# Crystals that contain bromine: maximum atomic spin moment and Fermi velocity

For 9 crystals that contain bromine, the maximum atomic spin moment and Fermi velocity were calculated at the PBE+D3(BJ) level in VASP 6.6.1. The results are tabulated below. The results said nothing about whether all of these crystals could be made. Several were purely hypothetical.

```
crystal,structure,max. spin moment of an atom (μB),mean Fermi velocity (×10⁵ m/s)
VTeBrCl,Imm2,1.82,2.6
Fe2PBr,P4mm,2.17,2.5
ZnNiBrN,R3m,1.27,2.4
VAsBr,P3m1,0.67,2.2
VPBr,P3m1,0.94,1.6
VSeBrCl,Imm2,1.42,1.5
CrBr2,CdI2 type,3.66,1.4
VBrClO,Imm2,1.06,1.4
VSBrCl,Imm2,1.28,1.3
```

The maximum atomic spin moment was largest for CrBr2 (3.66 μB) and smallest for VAsBr (0.67 μB). Across these crystals, the maximum atomic spin moment gave no useful indication of the Fermi velocity. The 6 crystals that contain vanadium had a mean maximum atomic spin moment of 1.20 μB, the others one of 2.37 μB.